Entries: 6 crystals of space group P422 that contain sulfur. For each, elastic constant C12, maximum zone-centre phonon frequency without LO shift and lattice parameter c as calculated with PET-OMat-S (UPET).

```
crystal  C12 (GPa)  max. phonon at Γ, no LO shift (cm⁻¹)  c (Å)
ZrWS8        23.80                                   398  6.222
TaNbS8       25.66                                   386  6.133
TaSbS8       34.33                                   410  6.981
TaVS8        36.04                                   389  6.052
TaWS8        38.61                                   353  6.032
TaSnS8       38.64                                   407  7.256
```

Where the lattice parameter c is larger, the maximum zone-centre phonon frequency without LO shift is mostly higher too. Exception: TaNbS8 has the larger lattice parameter c (6.133 Å vs 6.052 Å for TaVS8), but its maximum zone-centre phonon frequency without LO shift is lower (386 cm⁻¹ vs 389 cm⁻¹). The highest maximum zone-centre phonon frequency without LO shift belongs to TaSbS8 (410 cm⁻¹) and the lowest to TaWS8 (353 cm⁻¹).